I calculated the band gaps of 6 crystals of space group P3_221 with PBE0 in VASP 6.6.1, and the table below lists the results. Before these calculations I relaxed the structures with PBEsol. Mean atomic masses follow from the formulas and are given here only for comparison.

| crystal | band gap (eV) | mean atomic mass (u) |
|---|---|---|
| SnO2 | 4.1 | 50.24 |
| GeS2 | 3.6 | 45.58 |
| GeO2 | 6.1 | 34.88 |
| SiO2 | 8.4 | 20.03 |
| TiO2 | 5.8 | 26.62 |
| SiS2 | 4.1 | 30.74 |

As a rule, a higher mean atomic mass goes with a smaller band gap in this table. SnO2 does not fit this: its mean atomic mass is higher than that of GeS2 (50.24 u against 45.58 u), yet its band gap is larger (4.1 eV against 3.6 eV). The band gap ranges from 3.6 eV for GeS2 to 8.4 eV for SiO2. The band gap drops steadily along SiO2 8.4 eV, GeO2 6.1 eV, SnO2 4.1 eV.